# Crystals that contain lanthanum: minimum direct gaps

For 8 crystals that contain lanthanum I give here the minimum direct gaps. The values come from my own calculations with HSE06, run in the unnamed code. Before these calculations I relaxed the crystal structures with a different method, PBEsol. I did not calculate the mean atomic mass: it follows from the formula alone.

| crystal | structure | mean atomic mass (u) | minimum direct gap (eV) |
|---|---|---|---|
| NaLaTa2O7 | I-4m2 | 57.8 | 4.1 |
| KLaTi2O6 | I-42m | 37.0 | 3.5 |
| La2BeAs2Te | P-6m2 | 94.0 | 2.2 |
| La2YAlO6 | P4/mmm | 49.0 | 3.2 |
| La2O3 | P-3m1 | 65.2 | 5.5 |
| La4Y2O9 | R3 | 58.5 | 5.6 |
| LaAl2BiO6 | I-42m | 49.8 | 3.9 |
| LaNbO4 | C2/c | 49.3 | 5.4 |

The largest minimum direct gap in the table belongs to La4Y2O9 (5.6 eV), the smallest to La2BeAs2Te (2.2 eV). The minimum direct gap does not follow the mean atomic mass in any clear way here. Whether all of these crystals can actually be made is not something such calculations reveal, and some exist only on paper.